# Calculated minimum direct gaps for crystals of space group Pm

For 9 crystals of space group Pm, I give the minimum direct gaps below. These are calculated values, obtained with rVV10 as implemented in VASP. The mean atomic mass needs no calculation. It is fixed by the formula.

```
crystal       mean atomic mass (u)  minimum direct gap (eV)
Cr3WO12                         33                      1.3
HfTiS6                          52                      0.7
Ge4Se3S                         70                      1.1
Ge7SnSe7S                       76                      0.8
Ge4Te2SeS                       82                      0.7
Al2Bi2Te3S3                     95                      0.6
Sn4Te2SeS                      105                      0.8
Sn2Pb6Te3Se5                   141                      0.2
Pb4Te2SeS                      149                      0.6
```

Where the minimum direct gap is larger, the mean atomic mass is usually lower. I note an exception in Ge7SnSe7S and HfTiS6. The minimum direct gap is 0.8 eV for Ge7SnSe7S and 0.7 eV for HfTiS6, and the mean atomic mass is 76 u and 52 u, so the mean atomic mass of Ge7SnSe7S is higher. The tendency also fails for Sn4Te2SeS and Ge4Te2SeS. I get 0.8 eV and 0.7 eV for the minimum direct gap, so Sn4Te2SeS has the larger minimum direct gap, but I get 105 u and 82 u for the mean atomic mass, so its mean atomic mass is higher. The crystals that contain tellurium, 5 in number, average 0.6 eV in minimum direct gap, while the rest average 1.0 eV.